The table lists the gap between filled and empty levels and maximum atomic spin moment of 11 point defects in crystals that contain oxygen, calculated with HSE06 in VASP. The geometries were taken from a prior relaxation with r2SCAN.

| crystal | crystal structure | defect | gap between filled and empty levels (eV) | max. spin moment of an atom (μB) |
|---|---|---|---|---|
| ZnO | zinc blende | As-doped, cell of 32 atoms | 0.00 | 0.30 |
| In2Si2O7 | C2/m | As-doped, cell of 44 atoms | 1.97 | 0.38 |
| Ta2O5 | Pmmn | 5% As | 1.63 | 0.42 |
| Y2O3 | P-3m1 | 16.7% N | 1.26 | 0.55 |
| TaNbO5 | P2_1/m | 10% N | 0.46 | 0.57 |
| Mg2ZnO3 | P-6m2 | 8.33% Cu | 3.60 | 0.74 |
| ZrSiO4 | I4_1/amd | Ta-doped, cell of 48 atoms | 2.17 | 0.78 |
| LiNbO3 | R3c | Cr-doped, cell of 40 atoms | 2.23 | 1.05 |
| La2MgMnO6 | R-3 | Li-doped, cell of 40 atoms | 0.00 | 2.92 |
| BiFeO3 | R3c | Au-doped, cell of 40 atoms | 2.29 | 4.12 |
| Mn2O3 | Ia-3 | O vacancy, cell of 39 atoms | 0.55 | 4.26 |

The maximum atomic spin moment does not follow the gap between filled and empty levels in any consistent way here.